Using SIESTA with PBEsol+D3(BJ), effective electron mass, formation energy and density were computed for 6 crystals that contain nitrogen, and these values make up the table below.

```
crystal     structure  electron mass (mₑ)  formation energy (eV/atom)  density (g/cm³)
Si3Sn3N8           Pm                0.30                       -0.59            5.017
AlGa3In2N6         Cm                0.14                       -0.73            6.111
SiSn5N8            Pm                0.17                       -0.15            5.837
Al4GaAs3N2      I-4m2                0.18                       -0.47            4.197
GaInH6N2F6         Cm                0.56                       -1.69            3.622
AlGaInN3           Cm                0.17                       -0.87            5.720
```

Reading down the column, GaInH6N2F6 has the largest effective electron mass, 0.56 mₑ, and AlGa3In2N6 the smallest, 0.14 mₑ. As a rule, though not without exceptions, a higher density goes with a smaller effective electron mass in this table.

Compare Si3Sn3N8 with Al4GaAs3N2. With 5.017 g/cm³ against 4.197 g/cm³, Si3Sn3N8 has the higher density, and still its effective electron mass is larger: 0.30 mₑ against 0.18 mₑ. The 3 crystals that contain aluminium have a mean effective electron mass of 0.16 mₑ. The others average 0.34 mₑ.